## Crystals that contain vanadium: elastic constant C33 and transverse speed of sound

The table lists the elastic constant C33 and transverse speed of sound of 9 crystals that contain vanadium, calculated with PET-MAD-S 1.6 in UPET 0.3.1.

| crystal | structure | C33 (GPa) | transverse speed of sound (km/s) |
|---|---|---|---|
| Ta3VS10 | P-4 | 29.7 | 2.151 |
| VTlC2 | R3m | 204.4 | 2.095 |
| VInC2 | R3m | 221.8 | 2.806 |
| VGaC2 | R3m | 283.3 | 3.622 |
| Ti2VCN2 | P3m1 | 407.3 | 5.298 |
| Nb2V3C5 | I4/mmm | 564.0 | 4.768 |
| VWN2 | P-6m2 | 678.0 | 3.930 |
| Nb2V2CN3 | P3m1 | 711.9 | 5.360 |
| Ta2VCN2 | P3m1 | 746.8 | 4.165 |

- Compared pair by pair, the crystal whose elastic constant C33 is higher usually has the higher transverse speed of sound too.
- The tendency does not hold for VWN2 and Ti2VCN2. Although VWN2 has a higher elastic constant C33 (678.0 GPa against 407.3 GPa), its transverse speed of sound of 3.930 km/s is lower than the 5.298 km/s of Ti2VCN2.
- The transverse speed of sound is highest for Nb2V2CN3, at 5.360 km/s, and lowest for VTlC2, at 2.095 km/s.
- The mean transverse speed of sound is 4.688 km/s among the 4 crystals that contain nitrogen and 3.088 km/s among the rest.
- In the series VGaC2 3.622 km/s, VInC2 2.806 km/s, VTlC2 2.095 km/s, one element moves down its group and the transverse speed of sound falls at each step.